This table gives calculated effective electron mass, band gap and effective hole mass of 10 crystals that contain bromine. The calculations were done with rSCAN in GPAW.

| crystal | electron mass (mₑ) | band gap (eV) | hole mass (mₑ) |
|---|---|---|---|
| Na4BrCl3 (Pm-3m) | 0.38 | 5.6 | 1.23 |
| Rb2TeBr6 (Fm-3m) | 0.41 | 2.1 | 1.54 |
| Na2BrCl (P4/mmm) | 0.36 | 5.3 | 1.14 |
| Na4Br3Cl (Pm-3m) | 0.34 | 5.1 | 1.10 |
| CuBr (zinc blende) | 0.18 | 0.9 | 0.63 |
| Na2TeBr6 (Fm-3m) | 0.37 | 2.0 | 1.41 |
| NaBr (rock salt) | 0.33 | 4.9 | 1.04 |
| NaAgIBr (R3m) | 0.27 | 2.5 | 0.88 |
| Cs2TeBr6 (Fm-3m) | 0.45 | 2.2 | 1.69 |
| NaAgBrCl (R3m) | 0.32 | 2.8 | 1.25 |

Compared crystal by crystal, band gap and effective electron mass follow no recognizable pattern. The largest band gap belongs to Na4BrCl3 with 5.6 eV, the smallest band gap to CuBr with 0.9 eV. A mean band gap of 4.0 eV holds for the 7 crystals that contain sodium. The rest average 1.7 eV.